# Summary: maximum gap near the Fermi level, defect formation energy, outward shift of the neighbours and maximum shift of a host atom of point defects in crystals that contain phosphorus

For 8 point defects in crystals that contain phosphorus I computed the maximum gap near the Fermi level, defect formation energy, outward shift of the neighbours and maximum shift of a host atom with PBEsol in VASP. The table gives the results.

```
crystal  crystal structure                                                                         defect  max. gap near the Fermi level (eV)  defect formation energy (eV)  mean outward shift of neighbours (Å)  max. shift of a host atom (Å)
AlGa3P4               Pmm2                              Al-on-Ga antisite (site 2 of 2), cell of 32 atoms                                1.48                          -0.3                                 0.006                            0.0
Al2AsP                  Cm  P-on-As antisite, −3.6% biaxial strain in the (11-20) plane, cell of 36 atoms                                0.70                          -0.4                                -0.062                            0.1
TiCdAsP                R3m     As-on-P antisite, +1% biaxial strain in the (0001) plane, cell of 32 atoms                                0.53                           0.2                                 0.081                            0.1
Al5InP6               C222                              In-on-P antisite (next to 4 Al), cell of 24 atoms                                0.27                           3.8                                 0.224                            0.2
GaAlP2                 R3m                            P vacancy (next to 1 Al and 3 Ga), cell of 31 atoms                                0.23                           3.3                                -0.139                            0.3
GaP                   R-3m                                                    P vacancy, cell of 27 atoms                                0.48                           2.6                                -0.256                            0.4
Al4Sb3P              P-42m            Al vacancy, −1% biaxial strain in the (001) plane, cell of 31 atoms                                0.45                           2.5                                -0.303                            0.5
AlP                   Pa-3                                                    P vacancy, cell of 31 atoms                                0.63                           2.2                                -0.165                            0.5
```

The defect formation energy and the maximum gap near the Fermi level tend to run against each other: a higher defect formation energy mostly comes with a smaller maximum gap near the Fermi level. An exception to this tendency: the Al-on-Ga antisite in AlGa3P4 has a defect formation energy of -0.3 eV, above the -0.4 eV of the P-on-As antisite in Al2AsP, but its maximum gap near the Fermi level (1.48 eV) is larger than that of the P-on-As antisite in Al2AsP (0.70 eV). The largest maximum gap near the Fermi level I found is that of the Al-on-Ga antisite in AlGa3P4 (1.48 eV). The smallest maximum gap near the Fermi level is that of the P vacancy in GaAlP2 (0.23 eV). Defect energies here are for neutral defects, with atoms exchanged with the pure elements.